Change in volume per atom and distance to the site's neighbours calculated for point defects in crystals that contain silicon

Calculations with GAM, run in VASP 6.6.1, gave the change in volume per atom and distance to the site's neighbours of 6 point defects in crystals that contain silicon, which are listed in the table.

```
crystal    crystal structure                      defect  change in volume (%)  mean distance to neighbours (Å)
TiSi2GeO8                 Pm  Al-doped, cell of 48 atoms                  −0.3                            1.909
ZnCdSi2P4                I-4  Hg-doped, cell of 40 atoms                   0.0                            2.555
TiWSi3C5                P3m1   B-doped, cell of 40 atoms                   0.9                            2.016
AlCo2Si2               P-3m1  In-doped, cell of 45 atoms                   1.5                            2.441
NiSi2               fluorite  Ag-doped, cell of 24 atoms                   1.6                            2.442
WSi2                  P6_222                    16.7% As                   2.9                            2.605
```

Across the table, the change in volume per atom was generally larger for crystals whose distance to the site's neighbours was larger. Hg-doped ZnCdSi2P4 did not follow this tendency. Its distance to the site's neighbours was larger than that of In-doped AlCo2Si2 (2.555 Å against 2.441 Å), yet its change in volume per atom was smaller, at 0.0 % against 1.5 %. Of the crystals in the table, WSi2 with 16.7% As had the largest distance to the site's neighbours, at 2.605 Å, and Al-doped TiSi2GeO8 the smallest distance to the site's neighbours, at 1.909 Å.